# Crystals of four elements: minimum direct gaps

For 15 crystals of four elements I ran LDA calculations in SIESTA. The table shows the resulting minimum direct gaps. Before these calculations, the geometries had already been relaxed with PBE. I didn't compute the mean atomic mass. It is simply worked out from the formula.

| crystal | minimum direct gap (eV) | mean atomic mass (u) |
|---|---|---|
| Sr2HfGeO6 (Fm-3m) | 3.9 | 52.2 |
| Y2TaSbO8 (Cm) | 3.3 | 50.7 |
| SrZr2PbO6 (Pmm2) | 3.3 | 57.3 |
| Rb2SrPbBr6 (P2_1/c) | 2.5 | 94.5 |
| CaSn2PbO6 (P4/mmm) | 1.6 | 58.1 |
| YAlIn2N4 (Cm) | 0.9 | 50.2 |
| ScAlInN3 (I4mm) | 0.9 | 38.1 |
| SrTiAl2O6 (P4/mmm) | 0.8 | 28.5 |
| Sr2HfPbO6 (P4/mmm) | 0.8 | 65.7 |
| AlGaIn2N4 (Pm) | 0.7 | 47.8 |
| WSiGeO6 (P2) | 0.6 | 42.3 |
| In2CuSe3Br (P1) | 0.5 | 87.1 |
| CsSnI2Cl (P4/mmm) | 0.4 | 108.2 |
| AlIn3As2P2 (Pmm2) | 0.3 | 72.9 |
| VAlAg4O6 (F222) | 0.2 | 50.4 |

- I get the largest minimum direct gap for Sr2HfGeO6, 3.9 eV, and the smallest minimum direct gap for VAlAg4O6, 0.2 eV.
- As far as I can tell, the mean atomic mass doesn't follow the minimum direct gap here, in either direction.
- The mean minimum direct gap is 2.3 eV among the 5 crystals that contain strontium, against 0.9 eV among those that don't.